Listed below are 8 crystals that contain sodium together with their formation energy and net spin moment per atom, as obtained from calculations with PBE+U in VASP. No calculation is involved in the mean atomic mass, which is fixed by the chemical formula.

| crystal | mean atomic mass (u) | formation energy (eV/atom) | net moment per atom (μB) |
|---|---|---|---|
| BaNaCrO3 (Cmce) | 43.39 | −2.22 | 0.000 |
| Rb2NaFeF5 (P4/mbm) | 38.31 | −2.66 | 0.444 |
| BaNaCo2F7 (Imma) | 37.38 | −2.97 | 0.000 |
| K4Na2Mn2O7 (P2_1/c) | 28.28 | −1.74 | 0.000 |
| KNaVO3 (C2/c) | 26.84 | −2.31 | 0.167 |
| Na3V4O8 (Pmmn) | 26.72 | −2.37 | 0.467 |
| Na3Ca2VO6 (Fddd) | 24.67 | −2.54 | 0.000 |
| NaVF5 (Pnma) | 24.13 | −3.09 | 0.143 |

No clear relation between net spin moment per atom and mean atomic mass can be seen in this table.

The results say nothing about whether every crystal listed can be produced. Some of them are known only from calculations.